The table lists the effective hole mass, formation energy and mean nearest-neighbour distance of 7 crystals of two elements, calculated with PBE in GPAW 26.7.0.

```json
[
  {"crystal": "SnC", "structure": "P3m1", "hole mass (mₑ)": 0.2, "formation energy (eV/atom)": 0.738, "mean nearest-neighbour distance (Å)": 2.20},
  {"crystal": "Si5Sn3", "structure": "C2/c", "hole mass (mₑ)": 0.2, "formation energy (eV/atom)": 0.102, "mean nearest-neighbour distance (Å)": 2.46},
  {"crystal": "Si5Ge3", "structure": "C2/c", "hole mass (mₑ)": 0.2, "formation energy (eV/atom)": 0.019, "mean nearest-neighbour distance (Å)": 2.39},
  {"crystal": "CdSb2", "structure": "Pna2_1", "hole mass (mₑ)": 0.4, "formation energy (eV/atom)": -0.027, "mean nearest-neighbour distance (Å)": 2.83},
  {"crystal": "HgTe", "structure": "P3_221", "hole mass (mₑ)": 0.6, "formation energy (eV/atom)": -0.135, "mean nearest-neighbour distance (Å)": 2.75},
  {"crystal": "Cs2Se5", "structure": "P2_12_12_1", "hole mass (mₑ)": 2.1, "formation energy (eV/atom)": -0.631, "mean nearest-neighbour distance (Å)": 2.74},
  {"crystal": "VF2", "structure": "rutile", "hole mass (mₑ)": 3.3, "formation energy (eV/atom)": -2.437, "mean nearest-neighbour distance (Å)": 2.10}
]
```

As a rule, a higher formation energy goes with a smaller effective hole mass in this table.